### Density and volume per atom of crystals of three elements

This table covers 9 crystals of three elements. Listed are density and volume per atom, calculated at the RPBE+D3 level with VASP. The mean atomic mass needs no calculation. It is fixed by the formula.

| crystal | structure | mean atomic mass (u) | density (g/cm³) | volume per atom (Å³) |
|---|---|---|---|---|
| LiAlH4 | P4/mmm | 6.3 | 1.0 | 10.22 |
| BPO4 | I-4 | 17.6 | 2.7 | 10.69 |
| CeRh3B2 | P6/mmm | 78.4 | 9.8 | 13.25 |
| BaTiO3 | P4mm | 46.6 | 5.7 | 13.67 |
| KFeF3 | cubic perovskite | 30.4 | 3.4 | 14.85 |
| BiClO | P4/nmm | 86.8 | 7.3 | 19.68 |
| ZrBrN | Pmmn | 61.7 | 4.6 | 22.05 |
| Sr3SnO | Pm-3m | 79.5 | 4.7 | 28.15 |
| CsSnI3 | cubic perovskite | 126.5 | 4.2 | 49.53 |

Values of volume per atom range from 10.22 Å³ for LiAlH4 to 49.53 Å³ for CsSnI3. Volume per atom and mean atomic mass tend to rise together: where volume per atom is larger, mean atomic mass is usually higher. An exception: KFeF3 has a volume per atom of 14.85 Å³ against 13.25 Å³ for CeRh3B2, so the larger value, but a mean atomic mass of 30.4 u against 78.4 u, which is lower.